**Band gap, ionisation energy and electron affinity across films with (11-20) faces**

The table below lists the band gap, ionisation energy and electron affinity of 8 films with (11-20) faces, calculated with PBE+D3 in CP2K 2026.2.

| crystal | crystal structure | film | band gap (eV) | ionisation energy (eV) | electron affinity (eV) |
|---|---|---|---|---|---|
| LaLuO3(11-20) | P3m1 | 5.6 Å | 2.54 | 3.896 | 1.4 |
| SiGeSn2(11-20) | R3m | 6.4 Å, H-capped | 1.10 | 4.452 | 3.4 |
| Ge2SnPb(11-20) | P3m1 | 8.9 Å | 0.20 | 4.507 | 4.3 |
| InSb(11-20) | wurtzite | 7.0 Å | 0.76 | 4.848 | 4.1 |
| Ga2AsN(11-20) | R3m | 5.5 Å | 0.34 | 4.920 | 4.6 |
| GaInSbP(11-20) | R3m | 4.2 Å | 1.37 | 5.123 | 3.8 |
| HgCdTe2(11-20) | P3m1 | 4.6 Å | 1.94 | 5.336 | 3.4 |
| BaGeF6(11-20) | R-3m | 11.2 Å | 5.39 | 8.962 | 3.6 |

No crystal here exceeds BaGeF6(11-20) in band gap, and none falls below Ge2SnPb(11-20), whose value of 0.20 eV compares with 5.39 eV for BaGeF6(11-20). Crystals with a larger band gap tend to have a smaller electron affinity, though the trend is not strict. Among the crystals that break the pattern are BaGeF6(11-20) and SiGeSn2(11-20), where a larger band gap for BaGeF6(11-20) (5.39 eV against 1.10 eV) goes with a larger electron affinity (3.6 eV against 3.4 eV).